# A table of electron affinity and minimum direct gap for films that contain aluminium

What we had here were 10 films that contain aluminium, and for each of them we calculated the electron affinity and minimum direct gap with HSE03, using VASP. Before any of this, the crystal structures had been relaxed with PBE.

\begin{tabular}{lrrrr}
\hline
crystal & crystal structure & film & electron affinity (eV) & minimum direct gap (eV) \\
\hline
GaAlN2(10-10) & R-3m & 5.1 Å & 3.90 & 0.3 \\
AlAgSeS(010) & Cc & 12.5 Å & 3.87 & 2.6 \\
AlInSbAs(11-20) & R3m & 8.8 Å & 3.83 & 1.4 \\
AlAs(10-10) & wurtzite & 3.5 Å & 3.01 & 3.0 \\
Al2AsP(11-20) & R3m & 4.0 Å & 3.57 & 2.7 \\
AlN(11-20) & wurtzite & 7.8 Å & 2.66 & 3.7 \\
AlGa2SbP2(11-20) & P3m1 & 4.1 Å & 3.48 & 2.3 \\
Al5As4P(11-20) & R3m & 6.0 Å & 4.97 & 0.8 \\
AlBN2(11-20) & R3m & 7.2 Å & 2.74 & 2.9 \\
Al5As2P3(11-20) & R3m & 7.9 Å & 4.14 & 2.0 \\
\hline
\end{tabular}

The largest minimum direct gap in the table belonged to AlN(11-20) (3.7 eV), and the smallest minimum direct gap belonged to GaAlN2(10-10) (0.3 eV). Crystals whose minimum direct gap was larger usually had an electron affinity that was smaller, with some exceptions. One exception was AlAgSeS(010) against AlInSbAs(11-20). AlAgSeS(010) had the larger minimum direct gap (2.6 eV against 1.4 eV), yet its electron affinity was larger, 3.87 eV against 3.83 eV.